Calculated distance to the site's neighbours, gap between filled and empty levels and substitution energy of cerium-doped crystals

The distance to the site's neighbours, gap between filled and empty levels and substitution energy of 7 cerium-doped crystals follow, all computed in the unnamed code with PBEsol.

| crystal | crystal structure | defect | mean distance to neighbours (Å) | gap between filled and empty levels (eV) | substitution energy (eV) |
|---|---|---|---|---|---|
| In2O3 | Ia-3 | Ce-doped, cell of 40 atoms | 2.26 | 0.000 | -3.943 |
| Sn3N4 | P31c | Ce-doped, cell of 28 atoms | 2.19 | 0.414 | -2.754 |
| LaAuPb | P6_3mc | Ce-doped, cell of 24 atoms | 3.47 | 0.000 | 0.636 |
| Si3N4 | I-43d | Ce-doped, cell of 56 atoms | 2.15 | 1.544 | 1.898 |
| AlGaO3 | R32 | Ce-doped, cell of 40 atoms | 2.32 | 0.000 | 1.915 |
| Si2GeN4 | Pm | Ce-doped, cell of 42 atoms | 2.15 | 1.483 | 1.939 |
| Si3Ge3N8 | Pm | Ce-doped, cell of 28 atoms | 2.11 | 1.493 | 2.534 |

Sorting by distance to the site's neighbours roughly reverses the order by gap between filled and empty levels: the larger the distance to the site's neighbours, the smaller the gap between filled and empty levels, on the whole. Not every pair follows the rule. The distance to the site's neighbours of Ce-doped Si3N4 is larger than that of Ce-doped Si3Ge3N8, 2.15 Å against 2.11 Å, yet its gap between filled and empty levels, 1.544 eV, is larger than that of Ce-doped Si3Ge3N8, 1.493 eV. The crystals Ce-doped Sn3N4 and Ce-doped Si3N4 have nearly the same distance to the site's neighbours, 2.19 Å and 2.15 Å, but clearly different gaps between filled and empty levels, 0.414 eV and 1.544 eV. Of the crystals listed, 3 contain silicon. Their mean gap between filled and empty levels is 1.507 eV, that of the others 0.103 eV. The energies describe neutral defects, with atoms exchanged against the pure elements.